Each row is one of 8 crystals that contain barium. The columns give band gap and formation energy. Every value was calculated with r2SCAN, using VASP.

\begin{tabular}{lrrr}
\hline
crystal & structure & band gap (eV) & formation energy (eV/atom) \\
\hline
BaSr2Hf4PbO12 & P4/mmm & 4.060 & -3.5058 \\
BaSrHfSnO6 & P4\_2/m & 4.911 & -3.1337 \\
BaSrZrSnO6 & P4/nmm & 5.040 & -3.0833 \\
Ba2TaBiO6 & Pmm2 & 2.181 & -2.6852 \\
BaSr3Sn2O8 & Cm & 3.545 & -2.6590 \\
Ba8S7O & P-3m1 & 2.185 & -2.3630 \\
Ba2SnPbO6 & I4/m & 0.575 & -2.2194 \\
Ba2GeTe2Se2 & P2\_1/m & 1.184 & -1.4496 \\
\hline
\end{tabular}

The highest formation energy belongs to Ba2GeTe2Se2, at -1.4496 eV/atom. The lowest belongs to BaSr2Hf4PbO12, at -3.5058 eV/atom. The trend is negative. A higher formation energy usually comes with a smaller band gap. Not every pair fits. For BaSrZrSnO6, the formation energy is -3.0833 eV/atom, higher than the -3.5058 eV/atom of BaSr2Hf4PbO12. Its band gap of 5.040 eV is larger than the 4.060 eV of BaSr2Hf4PbO12.